### Table of Poisson's ratio, density of states near the Fermi level and elastic constant C12 for crystals of space group P4mm

This table contains calculated Poisson's ratio, density of states near the Fermi level and elastic constant C12 for 6 crystals of space group P4mm. Method: PBE. Code: unnamed code.

```
crystal   Poisson's ratio  DOS within 0.2 eV of the Fermi level (states/eV per atom)  C12 (GPa)
TiAlCu2             0.352                                                      0.646     109.56
HfAlCu2             0.332                                                      0.512     115.28
TaAlCu2             0.310                                                      0.374      95.37
ReMoO6              0.279                                                      0.178     210.41
Nb2CrWN2            0.261                                                      0.327     224.58
NbCrW2P2            0.229                                                      0.540     118.74
```

Crystals with a higher elastic constant C12 tend to have a lower Poisson's ratio. An exception is TiAlCu2: its elastic constant C12 is higher than that of TaAlCu2 (109.56 GPa against 95.37 GPa), yet its Poisson's ratio is higher (0.352 against 0.310).